Computed densities of states near the Fermi level of crystals of two elements

The densities of states near the Fermi level of 6 crystals of two elements were determined by r2SCAN calculations in VASP and are presented below. The geometries used here were obtained from an earlier relaxation with PBEsol. The mean atomic mass is fixed by the chemical formula and therefore does not depend on the calculations.

```
crystal	mean atomic mass (u)	DOS within 0.2 eV of the Fermi level (states/eV per atom)
IrSn (P6/mmm)	155.47	0.274
TaBe2 (cubic Laves)	66.32	0.552
IrO2 (rutile)	74.74	0.469
RhO2 (I4_1/amd)	44.97	0.737
IrTe2 (C2/m)	149.14	0.176
YCo2 (cubic Laves)	68.92	0.878
```

In general, the density of states near the Fermi level is lower where the mean atomic mass is higher, although the relation is not strict. This tendency is not without exceptions. Although IrSn has the higher mean atomic mass (155.47 u against 149.14 u for IrTe2), its density of states near the Fermi level of 0.274 states/eV per atom is higher than that of IrTe2, 0.176 states/eV per atom. Of all entries, YCo2 shows the highest density of states near the Fermi level, 0.878 states/eV per atom, whereas the density of states near the Fermi level of IrTe2, 0.176 states/eV per atom, is the lowest. Averaged over the 3 crystals that contain iridium, the density of states near the Fermi level is 0.306 states/eV per atom. The other crystals average 0.722 states/eV per atom.